Net spin moment per atom and band gap on the k-point mesh calculated for crystals of three elements

The table gives the net spin moment per atom and band gap on the k-point mesh calculated for 7 crystals of three elements. The calculations were performed with VASP 6.6.1 at the r2SCAN level. All calculations were performed on geometries previously relaxed with PBE+U. A gap below 0.1 eV counts as zero. No calculation is involved in the mean atomic mass, which is fixed by the formula of each compound.

```
crystal   structure  net moment per atom (μB)  gap on the k-point mesh (eV)  mean atomic mass (u)
NaV2O5       Pmn2_1                       0.1                           0.6                 25.61
Zn2FeF6    P4_2/mnm                       0.4                           0.5                 33.40
Cs2MnO3        Cmce                       0.5                           0.7                 61.46
Zn3FeO4      Pmn2_1                       0.5                           0.0                 39.50
Co3RhO6          Pc                       0.6                           0.0                 37.57
Mn2P3O10     P2_1/m                       0.6                           0.2                 24.19
V2Fe3O8        Cmce                       0.9                           0.0                 30.57
```

- In most cases, the band gap on the k-point mesh is smaller where the net spin moment per atom is larger.
- A deviation is observed for Mn2P3O10 compared with Zn3FeO4. Its net spin moment per atom is larger (0.6 μB against 0.5 μB), but its band gap on the k-point mesh (0.2 eV) is larger than that of Zn3FeO4 (0.0 eV).
- Among the crystals considered, V2Fe3O8 has the largest net spin moment per atom, at 0.9 μB, while the smallest net spin moment per atom, 0.1 μB, is obtained for NaV2O5.